### Minimum direct gap, effective hole mass and effective electron mass computed for a set of crystals that contain tellurium

The table lists the minimum direct gap, effective hole mass and effective electron mass of 8 crystals that contain tellurium, calculated with PBEsol in FLEUR MaX-R8.1. All crystal structures had previously been relaxed using PBE. The mean atomic mass is not a result of the calculations but follows from the formula.

| crystal | minimum direct gap (eV) | mean atomic mass (u) | hole mass (mₑ) | electron mass (mₑ) |
|---|---|---|---|---|
| Li2Te (antifluorite) | 3.015 | 47.16 | 0.460 | 0.354 |
| MgTe (wurtzite) | 2.256 | 75.95 | 0.441 | 0.165 |
| NaInTe2 (I4/mcm) | 0.715 | 98.25 | 0.491 | 0.226 |
| ZnCdTe2 (R3m) | 0.530 | 108.25 | 0.136 | 0.054 |
| RbInTe2 (I4/mcm) | 1.303 | 113.87 | 0.720 | 0.316 |
| CdTe (wurtzite) | 0.509 | 120.00 | 0.144 | 0.047 |
| GaInHgTe4 (I-4) | 0.532 | 127.93 | 0.146 | 0.070 |
| PbTe (rock salt) | 0.764 | 167.40 | 0.123 | 0.128 |

Of all entries, RbInTe2 has the largest effective hole mass (0.720 mₑ) and PbTe the smallest effective hole mass (0.123 mₑ). A larger effective electron mass mostly goes with a larger effective hole mass in this table.

Compared with CdTe, PbTe goes against the tendency. Its effective electron mass is larger (0.128 mₑ against 0.047 mₑ), but its effective hole mass is smaller (0.123 mₑ against 0.144 mₑ). Averaged over the 3 crystals that contain indium, the effective hole mass is 0.452 mₑ. The remaining crystals average 0.261 mₑ.